## Defect formation energy, outward shift of the neighbours and maximum shift of a host atom of point defects in crystals that contain mercury

This entry records defect formation energy, outward shift of the neighbours and maximum shift of a host atom for 18 point defects in crystals that contain mercury. None of the values are measured: each comes from a PBE calculation in VASP 6.6.1.

| crystal | crystal structure | defect | defect formation energy (eV) | mean outward shift of neighbours (Å) | max. shift of a host atom (Å) |
|---|---|---|---|---|---|
| Mg2Cd3Hg3Se8 | P222 | Hg vacancy (site 1 of 2), cell of 31 atoms | 2.5 | −0.159 | 0.176 |
| Hg6TeSe2S3 | P3m1 | Hg vacancy (site 5 of 6), cell of 35 atoms | 2.1 | −0.021 | 0.213 |
| CsHg2 | cubic Laves | Cs vacancy, cell of 23 atoms | −0.4 | 0.044 | 0.873 |
| ZnCdHgTe3 | Imm2 | Cd vacancy, cell of 29 atoms | 2.3 | −0.253 | 0.323 |
| MgZn3HgS5 | R3m | Zn vacancy (site 3 of 3), cell of 29 atoms | 3.8 | 0.031 | 0.121 |
| Ba2ZnHgO4 | P4/mmm | O vacancy (5-fold site), +2% biaxial strain in the (001) plane, cell of 31 atoms | 1.7 | −0.101 | 0.356 |
| MgHgS2 | R3m | S vacancy (next to 1 Hg and 3 Mg), cell of 27 atoms | 2.3 | −0.128 | 1.390 |
| Hg3Te2S | P3m1 | Hg-on-S antisite, cell of 24 atoms | 0.8 | 0.281 | 0.603 |
| Hg2SeS | P3m1 | Se vacancy, cell of 35 atoms | 1.9 | 0.537 | 0.579 |
| ZnHg2S3 | P3m1 | Hg vacancy (site 1 of 2), cell of 23 atoms | 2.2 | −0.144 | 0.180 |
| Zn2HgSn3P6 | P-4m2 | P-on-Zn antisite, cell of 24 atoms | 2.7 | 0.013 | 0.349 |
| HgZnTe2 | P3m1 | Te vacancy (site 3 of 6), cell of 35 atoms | 1.6 | −0.357 | 0.763 |
| Ag5HgSbO6 | P-31c | Sb-on-Ag antisite (3-fold site), cell of 26 atoms | −0.3 | −0.023 | 0.550 |
| CdHgSeS | Pmm2 | Se-on-Hg antisite, cell of 32 atoms | 1.7 | −0.031 | 0.578 |
| Zn2Hg2SeS3 | Pmm2 | S-on-Se antisite, cell of 32 atoms | 0.0 | −0.086 | 0.105 |
| Cd2HgSeS2 | P3m1 | Hg-on-Cd antisite (next to 4 S), cell of 24 atoms | 1.0 | 0.022 | 0.023 |
| ZnHgS2 | R3m | S-on-Hg antisite, cell of 28 atoms | 2.5 | −0.060 | 0.266 |
| Ti3Hg | Pm-3n | Hg-on-Ti antisite, cell of 32 atoms | 1.6 | 0.039 | 0.157 |

The largest maximum shift of a host atom in the table belongs to the S vacancy in MgHgS2 (1.390 Å), and the smallest to the Hg-on-Cd antisite in Cd2HgSeS2 (0.023 Å). Maximum shift of a host atom and defect formation energy do not appear to be connected in any clear way across these crystals.

The defects are neutral, and their energies are for atoms exchanged with the pure elements.